## Density of states near the Fermi level, maximum atomic spin moment and formation energy of crystals of space group Imm2

Calculated with PBE in GPAW 26.7.0: density of states near the Fermi level, maximum atomic spin moment and formation energy of 11 crystals of space group Imm2. The mean atomic mass is not a calculated result. It follows from the formula.

```
crystal     DOS within 0.2 eV of the Fermi level (states/eV per atom)  max. spin moment of an atom (μB)  formation energy (eV/atom)  mean atomic mass (u)
MnCrS2                                                          0.575                               3.6                       −0.47                 42.76
CaRu2PbO6                                                       0.617                               1.1                       −1.35                 54.54
SrRu2PbO6                                                       0.469                               1.3                       −1.36                 59.30
MnCrSe2                                                         0.536                               3.8                       −0.31                 66.22
Ce2Al2SiGe                                                      2.240                               0.7                       −0.60                 72.49
HfVP2                                                           0.743                               0.4                       −0.92                 72.84
CoCuRu                                                          1.245                               1.1                        0.25                 74.52
CeZnCu                                                          2.098                               0.5                       −0.23                 89.68
MnCrTe2                                                         0.548                               3.7                       −0.05                 90.53
FeCoPt                                                          1.121                               2.8                       −0.08                103.29
CoIrRu                                                          1.141                               0.9                        0.03                117.41
```

The table shows a tendency: a larger maximum atomic spin moment goes mostly with a lower density of states near the Fermi level. The tendency does not always hold. For CoCuRu, the maximum atomic spin moment is larger than for HfVP2 (1.1 μB against 0.4 μB), and still its density of states near the Fermi level is higher (1.245 states/eV per atom against 0.743 states/eV per atom). Only one element changes in the series MnCrS2 3.6 μB, MnCrSe2 3.8 μB, MnCrTe2 3.7 μB. The maximum atomic spin moment does not move in one direction down the group.